This table collects 13 crystals of space group P-4m2. Their volume per atom, band gap and effective electron mass were calculated with VASP at the PBEsol level.

<table>
<tr><th>crystal</th><th>volume per atom (Å³)</th><th>band gap (eV)</th><th>electron mass (mₑ)</th></tr>
<tr><td>Zr2HfGeO8</td><td>10.80</td><td>1.109</td><td>0.34</td></tr>
<tr><td>HfSnO4</td><td>11.18</td><td>1.860</td><td>0.29</td></tr>
<tr><td>Zr2GeSnO8</td><td>10.98</td><td>0.999</td><td>0.29</td></tr>
<tr><td>ZrTi2SnO8</td><td>10.47</td><td>2.495</td><td>1.16</td></tr>
<tr><td>Al3CuP2Te2</td><td>23.48</td><td>0.521</td><td>0.39</td></tr>
<tr><td>Na4InBH8Cl2O8</td><td>11.61</td><td>3.474</td><td>0.51</td></tr>
<tr><td>ZnCd2HgS4</td><td>23.48</td><td>0.663</td><td>0.09</td></tr>
<tr><td>MgZnSe2</td><td>24.24</td><td>1.746</td><td>0.14</td></tr>
<tr><td>ZrSeO</td><td>21.06</td><td>0.815</td><td>0.47</td></tr>
<tr><td>Zr2Hf4SiGeO16</td><td>12.11</td><td>3.810</td><td>0.53</td></tr>
<tr><td>Al3AgAs2Se2</td><td>23.55</td><td>1.001</td><td>0.12</td></tr>
<tr><td>Cd4TeS3</td><td>26.94</td><td>0.481</td><td>0.08</td></tr>
<tr><td>RbSrInP2</td><td>35.85</td><td>0.431</td><td>0.21</td></tr>
</table>

The effective electron mass spans from 0.08 mₑ for Cd4TeS3 up to 1.16 mₑ for ZrTi2SnO8. Looking at volume per atom and effective electron mass side by side, most crystals with a larger volume per atom show a smaller effective electron mass. An example that goes the other way: the volume per atom of Zr2Hf4SiGeO16 (12.11 Å³) is larger than that of Zr2HfGeO8 (10.80 Å³), and still Zr2Hf4SiGeO16 has a larger effective electron mass, 0.53 mₑ compared with 0.34 mₑ. A further case is ZrSeO compared with Zr2GeSnO8. Here ZrSeO has the larger volume per atom, 21.06 Å³ against 10.98 Å³, and still its effective electron mass (0.47 mₑ) is larger than that of Zr2GeSnO8 (0.29 mₑ). The 7 crystals that contain oxygen have a mean effective electron mass of 0.51 mₑ. The others average 0.17 mₑ.

Measured band gaps are usually larger than those calculated with PBEsol.